We ran PBE calculations in the unnamed code on 10 crystals that contain nitrogen, and what you see in the table are the resulting formation energy, elastic constant C12 and maximum zone-centre phonon frequency without LO shift.

```
crystal          formation energy (eV/atom)  C12 (GPa)  max. phonon at Γ, no LO shift (cm⁻¹)
Hf3Ge3N8 (R-3m)                      -0.602     108.32                                757.39
Sn3N4 (P6_3/m)                        0.354      98.05                                731.52
AlN (wurtzite)                       -1.373     127.30                                704.81
YSc3AlN5 (R3m)                       -1.615     118.02                                652.56
Sc2GaN3 (P3m1)                       -1.209     116.68                                651.32
Sc2VN3 (P-3m1)                       -1.591     124.38                                613.71
HfTiN2 (P4/nmm)                      -1.661     205.43                                609.12
HfTi4N5 (R-3m)                       -1.681     134.03                                575.96
TaN (WC type)                        -1.129     201.67                                529.45
ZrHfN2 (P4/nmm)                      -1.697     205.69                                500.47
```

For maximum zone-centre phonon frequency without LO shift, the two ends are Hf3Ge3N8 at 757.39 cm⁻¹ and ZrHfN2 at 500.47 cm⁻¹. Now compare elastic constant C12 with maximum zone-centre phonon frequency without LO shift: crystals with a higher elastic constant C12 mostly have a lower maximum zone-centre phonon frequency without LO shift. Not every crystal fits, though. AlN has an elastic constant C12 of 127.30 GPa against 116.68 GPa for Sc2GaN3, but its maximum zone-centre phonon frequency without LO shift, at 704.81 cm⁻¹, is higher than the 651.32 cm⁻¹ of Sc2GaN3.